## Films that contain indium compared by density of states near the Fermi level and surface energy

The table below lists the calculated density of states near the Fermi level and surface energy of 9 films that contain indium. All values were obtained with r2SCAN in the unnamed code.

<table>
<tr><th>crystal</th><th>crystal structure</th><th>film</th><th>DOS within 0.2 eV of the Fermi level (states/eV per atom)</th><th>surface energy (J/m²)</th></tr>
<tr><td>InNi3(0001)</td><td>P6_3/mmc</td><td>10.4 Å</td><td>0.89</td><td>1.61</td></tr>
<tr><td>La2InNi2(100)</td><td>P4/mbm</td><td>11.3 Å</td><td>0.77</td><td>1.12</td></tr>
<tr><td>InNiPdSb(100)</td><td>Pmn2_1</td><td>5.5 Å</td><td>0.56</td><td>1.07</td></tr>
<tr><td>La3In(111)</td><td>Cu3Au type</td><td>14.7 Å</td><td>1.18</td><td>0.79</td></tr>
<tr><td>InCuO2(11-20)</td><td>P3m1</td><td>7.0 Å</td><td>0.58</td><td>0.70</td></tr>
<tr><td>InAu3Sb2(110)</td><td>I4/mmm</td><td>11.2 Å</td><td>0.44</td><td>0.46</td></tr>
<tr><td>InP(001)</td><td>rock salt</td><td>13.6 Å</td><td>0.47</td><td>0.45</td></tr>
<tr><td>In3SbTe2(100)</td><td>Immm</td><td>8.6 Å</td><td>0.26</td><td>0.36</td></tr>
<tr><td>GaIn(110)</td><td>CsCl type</td><td>7.5 Å</td><td>0.45</td><td>0.35</td></tr>
</table>

The density of states near the Fermi level ranges from 0.26 states/eV per atom for In3SbTe2(100) to 1.18 states/eV per atom for La3In(111). There is a general tendency for the surface energy to be higher in crystals whose density of states near the Fermi level is higher. Not every pair follows the rule. For La3In(111) the density of states near the Fermi level is 1.18 states/eV per atom and for La2InNi2(100) it is 0.77 states/eV per atom, yet the surface energy of La3In(111) (0.79 J/m²) is lower than that of La2InNi2(100) (1.12 J/m²). If the table is split into the 3 crystals that contain antimony and the remainder, the mean density of states near the Fermi level is 0.42 states/eV per atom in the first group and 0.72 states/eV per atom in the second.